**Calculated surface energy, mean nearest-neighbour distance and minimum direct gap of films with (001) faces**

Calculations with r2SCAN in VASP give the surface energy, mean nearest-neighbour distance and minimum direct gap of 7 films with (001) faces, collected in the table.

\begin{tabular}{lrrrrr}
\hline
crystal & crystal structure & film & surface energy (J/m²) & mean nearest-neighbour distance (Å) & minimum direct gap (eV) \\
\hline
CsCl(001) & rock salt & 10.6 Å & 0.108 & 3.4732 & 5.371 \\
TlCl(001) & rock salt & 19.0 Å & 0.076 & 2.9955 & 3.216 \\
MgSe(001) & rock salt & 16.3 Å & 0.400 & 2.6888 & 2.761 \\
HfSnO4(001) & P2\_1/c & 10.7 Å & 1.627 & 2.0091 & 3.028 \\
Hf2N2O(001) & C2/c & 4.8 Å & 2.274 & 1.9775 & 1.161 \\
ZrTiO4(001) & P2\_1 & 10.3 Å & 2.498 & 1.9697 & 3.070 \\
MgF2(001) & rutile & 7.5 Å & 1.209 & 1.9095 & 6.913 \\
\hline
\end{tabular}

CsCl(001) has the largest mean nearest-neighbour distance in the table at 3.4732 Å, while MgF2(001) has the smallest at 1.9095 Å. In most cases, the surface energy is lower where the mean nearest-neighbour distance is larger. Hf2N2O(001) departs from this trend: its mean nearest-neighbour distance of 1.9775 Å exceeds the 1.9095 Å of MgF2(001), yet its surface energy of 2.274 J/m² is higher than the 1.209 J/m² of MgF2(001).